The table lists shear modulus, band gap and transverse speed of sound for 7 crystals that contain caesium. All values were calculated with rev-vdW-DF2 in CP2K.

```
crystal,structure,shear modulus (GPa),band gap (eV),transverse speed of sound (km/s)
CsSr4,R-3m,5,0.0,1.37
CsF,rock salt,12,5.2,1.61
CsSrBr2Cl,Pm,9,4.2,1.64
CsSrBrCl2,P4mm,9,4.5,1.70
CsRbCd2Br6,Fm-3m,14,0.6,1.74
CsCdBr3,cubic perovskite,14,0.6,1.74
CsRbNaScF6,P4/nmm,25,7.0,2.54
```

The highest transverse speed of sound belongs to CsRbNaScF6 (2.54 km/s), and the lowest transverse speed of sound to CsSr4 (1.37 km/s). Where the transverse speed of sound is higher, the shear modulus is mostly higher too.

CsSrBrCl2 and CsF go against this. CsSrBrCl2 has the higher transverse speed of sound (1.70 km/s against 1.61 km/s) but the lower shear modulus (9 GPa against 12 GPa). Of the crystals, 3 contain strontium. Their mean transverse speed of sound is 1.57 km/s, against 1.91 km/s for the others.